Below are 11 crystals that contain platinum. The columns give their formation energy and volume per atom. These values come from PBE calculations in GPAW. Mean atomic mass is taken from the formula. It is not part of the computed results. Volumes from PBE tend to be slightly larger than measured ones. So the densities come out slightly too low.

| crystal | structure | formation energy (eV/atom) | mean atomic mass (u) | volume per atom (Å³) |
|---|---|---|---|---|
| Na2PtO6 | R-3 | −0.59 | 37.5 | 11.8 |
| NiPtSiGe | Pmn2_1 | −0.47 | 88.6 | 14.7 |
| Pt4Si3Ge3 | P-6m2 | −0.40 | 108.2 | 17.3 |
| Pt4Si3Ge | R3m | −0.46 | 117.2 | 15.6 |
| AlCuPt2 | P4/mmm | −0.68 | 120.2 | 14.2 |
| Pd2Pt2Te2SeS | P3m1 | −0.20 | 121.2 | 20.2 |
| Pt3Sb2Se2 | I2_13 | −0.30 | 141.0 | 21.7 |
| PtSb2 | Pa-3 | −0.46 | 146.2 | 23.3 |
| LaNiPt4 | Cmmm | −0.69 | 163.0 | 18.1 |
| BaSrPt10 | P6/mmm | −0.49 | 181.3 | 19.5 |
| Pt3Pb | Cu3Au type | −0.09 | 198.1 | 17.6 |

Crystals with a larger volume per atom mostly have a higher mean atomic mass as well. This is a tendency, not a strict rule. Pt3Sb2Se2 and Pt3Pb go against this tendency. Pt3Sb2Se2 has the larger volume per atom, 21.7 Å³ against 17.6 Å³. Yet its mean atomic mass is lower, 141.0 u against 198.1 u. Compare Pt4Si3Ge3 with Pt3Pb. Their volumes per atom are close, 17.3 Å³ and 17.6 Å³. Their mean atomic masses are not, 108.2 u and 198.1 u. PtSb2 has the largest volume per atom in the table, at 23.3 Å³. Na2PtO6 has the smallest, at 11.8 Å³.